## Computed volume per atom and band gap for crystals that contain iodine

This entry records the volume per atom and band gap of 7 crystals that contain iodine. The values came from PBE+D2 calculations run in Quantum ESPRESSO. Mean atomic mass was not a result of the runs. It was worked out from each formula.

```
crystal            volume per atom (Å³)  band gap (eV)  mean atomic mass (u)
CuI (rock salt)                   22.32           0.00                    95
CuI (P-3m1)                       25.59           1.58                    95
CuI (wurtzite)                    26.26           1.32                    95
Ni2PI (P-6m2)                     16.47           0.00                    69
Co2PI (P-6m2)                     15.40           0.00                    69
CuI (zinc blende)                 26.29           1.27                    95
KSr2AsI2 (P-6m2)                  38.17           0.99                    91
```

Mean band gap: 1.04 eV for the 4 crystals that contain copper, 0.33 eV for the others. A higher mean atomic mass tended to go with a larger band gap in this table. CuI (rock salt) and KSr2AsI2 were one exception. Although CuI (rock salt) had the higher mean atomic mass (95 u, against 91 u for KSr2AsI2), its band gap of 0.00 eV was smaller than the 0.99 eV of KSr2AsI2.